Results for films that contain antimony: minimum direct gap and ionisation energy

For 6 films that contain antimony, we calculated the minimum direct gap and ionisation energy with LDA, using VASP 6.6.1. The results are collected in the table below.

```
crystal            crystal structure                     film  minimum direct gap (eV)  ionisation energy (eV)
AlIn2Sb3(11-20)                 P3m1                    4.5 Å                    1.316                   5.081
InSb(11-20)                 wurtzite                    4.5 Å                    1.245                   5.177
Ga2SbP(11-20)                      –   8 Å, Sb at the surface                    1.150                   5.039
Ga2InSbAs2(11-20)               P3m1                    8.4 Å                    0.889                   4.945
Li3Sb(11-20)                P6_3/mmc                    9.1 Å                    0.674                   4.189
Ga3SbAs2(10-10)                    –  10 Å, Sb at the surface                    0.343                   4.293
```

As a rule, though not a strict one, the ionisation energy increases along with the minimum direct gap. AlIn2Sb3(11-20) and InSb(11-20) run against this pattern. AlIn2Sb3(11-20) has the larger minimum direct gap (1.316 eV vs. 1.245 eV), and still its ionisation energy, 5.081 eV, is lower than the 5.177 eV found for InSb(11-20). The ionisation energy ranges from 4.189 eV for Li3Sb(11-20) to 5.177 eV for InSb(11-20). The mean ionisation energy is 5.068 eV among the 3 entries that contain indium and 4.507 eV among those that do not.